For 10 films that contain silicon we calculated the minimum direct gap and ionisation energy with LDA, using SIESTA. The results are collected in the table below.

```
crystal	crystal structure	film	minimum direct gap (eV)	ionisation energy (eV)
SiO2(001)	P4_12_12	8.6 Å	3.8	8.2
HfSiO4(110)	I4_1/amd	9.3 Å	4.5	8.1
SnSiO4(010)	Cmmm	12.9 Å	1.4	7.6
Si3N4(0001)	P6_3/m	4.4 Å	1.3	6.0
Zr3Si3H2N6F4(010)	–	7 Å, H at the surface	2.5	5.7
ZnSiN2(11-20)	P3m1	6.1 Å	1.5	5.6
Si3Ge(110)	Pmma	6.9 Å, H-capped	1.9	5.6
ZnSiSb2(11-20)	P3m1	4.3 Å	0.9	5.2
In2SiS(11-20)	R3m	6.4 Å	0.4	5.0
SiSn(100)	Pmma	12.4 Å, H-capped	1.0	4.5
```

Values of the minimum direct gap range from 0.4 eV for In2SiS(11-20) to 4.5 eV for HfSiO4(110). Broadly speaking, the ionisation energy follows the minimum direct gap: where one is larger, the other is usually higher. Si3Ge(110) and Si3N4(0001) depart from this pattern: with 1.9 eV against 1.3 eV, Si3Ge(110) has the larger minimum direct gap, yet its ionisation energy of 5.6 eV is lower than the 6.0 eV found for Si3N4(0001). A further exception is Zr3Si3H2N6F4(010): its minimum direct gap of 2.5 eV is larger than that of SnSiO4(010) (1.4 eV), yet its ionisation energy, 5.7 eV, is lower than the 7.6 eV found for SnSiO4(010).